### Calculated effective hole mass, minimum direct gap and effective electron mass of crystals of two elements

GPAW calculations with GLLB-SC gave the effective hole mass, minimum direct gap and effective electron mass of the 8 crystals of two elements in the table. Before the property calculations, each structure was relaxed with PBEsol. Mean atomic masses come from the chemical formulas, not from the calculations.

```json
[
  {"crystal": "GeO2 (P4_12_12)", "hole mass (mₑ)": 3.239, "minimum direct gap (eV)": 6.301, "electron mass (mₑ)": 0.51, "mean atomic mass (u)": 34.88},
  {"crystal": "Na2Te (antifluorite)", "hole mass (mₑ)": 0.850, "minimum direct gap (eV)": 4.549, "electron mass (mₑ)": 0.28, "mean atomic mass (u)": 57.86},
  {"crystal": "ZnF2 (P3_121)", "hole mass (mₑ)": 2.690, "minimum direct gap (eV)": 7.430, "electron mass (mₑ)": 0.62, "mean atomic mass (u)": 34.46},
  {"crystal": "MgO (rock salt)", "hole mass (mₑ)": 1.065, "minimum direct gap (eV)": 8.275, "electron mass (mₑ)": 0.41, "mean atomic mass (u)": 20.15},
  {"crystal": "HfO2 (I4_1/amd)", "hole mass (mₑ)": 1.144, "minimum direct gap (eV)": 7.840, "electron mass (mₑ)": 0.74, "mean atomic mass (u)": 70.16},
  {"crystal": "Na3Sb (P6_3/mmc)", "hole mass (mₑ)": 0.452, "minimum direct gap (eV)": 1.937, "electron mass (mₑ)": 0.15, "mean atomic mass (u)": 47.68},
  {"crystal": "Ta2O5 (Pmmn)", "hole mass (mₑ)": 2.567, "minimum direct gap (eV)": 4.973, "electron mass (mₑ)": 0.56, "mean atomic mass (u)": 63.13},
  {"crystal": "Li2Se (antifluorite)", "hole mass (mₑ)": 0.668, "minimum direct gap (eV)": 5.863, "electron mass (mₑ)": 0.39, "mean atomic mass (u)": 30.95}
]
```

The largest minimum direct gap belongs to MgO, at 8.275 eV, and the smallest minimum direct gap to Na3Sb, at 1.937 eV. A larger minimum direct gap generally goes with a larger effective electron mass here, though not in every case. Not every pair fits. Although the minimum direct gap of MgO is larger than that of ZnF2 (8.275 eV, 7.430 eV), its effective electron mass, 0.41 mₑ, is smaller than the 0.62 mₑ of ZnF2.